Here are 7 crystals of space group Amm2 with their band gaps, calculated with HSE03 using VASP 6.6.1. For the geometries, I used structures relaxed with r2SCAN+rVV10. As for the mean atomic mass, that is taken from the formula rather than calculated.

| crystal | mean atomic mass (u) | band gap (eV) |
|---|---|---|
| Cd2SeS | 84 | 0.5 |
| GaB2PN2 | 25 | 1.5 |
| Ge2SeS | 64 | 0.7 |
| Pb2SeS | 131 | 1.2 |
| GaB2Sb2P | 61 | 0.0 |
| Sn2SeS | 87 | 0.5 |
| Zn2SeS | 60 | 0.4 |

Looking at band gap, GaB2PN2 comes out highest at 1.5 eV and GaB2Sb2P lowest at 0.0 eV. No clear link shows up between the band gap and the mean atomic mass in this set. The series Ge2SeS 0.7 eV, Sn2SeS 0.5 eV, Pb2SeS 1.2 eV replaces one element by the next one down its group, and the band gap goes up at some steps and down at others.